### Crystals of space group Cmmm compared by product of resistivity and mean free path and density of states near the Fermi level

Calculations with r2SCAN, run in the unnamed plane-wave code, supplied the product of resistivity and mean free path and density of states near the Fermi level of the 11 crystals of space group Cmmm collected in the table below.

| crystal | resistivity × mean free path (×10⁻¹⁶ Ω m²) | DOS within 0.2 eV of the Fermi level (states/eV per atom) |
|---|---|---|
| NbWSi4 | 17.6 | 0.239 |
| Al3PtRu2 | 15.4 | 0.218 |
| Hf2TiN | 15.1 | 0.583 |
| Al3NiRu2 | 15.1 | 0.234 |
| V5Si | 13.2 | 0.839 |
| TiAl3 | 11.9 | 0.490 |
| HfW2N | 10.5 | 0.657 |
| TaMo3 | 9.0 | 0.440 |
| V5Ir | 8.9 | 0.727 |
| Nb2CuRu | 7.9 | 0.761 |
| V5Ru | 6.4 | 0.967 |

Al3PtRu2 has the lowest density of states near the Fermi level in the table (0.218 states/eV per atom), and V5Ru the highest (0.967 states/eV per atom). Broadly speaking, a higher density of states near the Fermi level goes hand in hand with a smaller product of resistivity and mean free path in this table. The comparison between V5Si and TaMo3 breaks the pattern. The density of states near the Fermi level is 0.839 states/eV per atom for V5Si and 0.440 states/eV per atom for TaMo3, but the product of resistivity and mean free path of V5Si, 13.2 ×10⁻¹⁶ Ω m², is larger than the 9.0 ×10⁻¹⁶ Ω m² found for TaMo3. The 3 crystals in the table that contain vanadium have a mean density of states near the Fermi level of 0.844 states/eV per atom, compared with 0.453 states/eV per atom for the rest.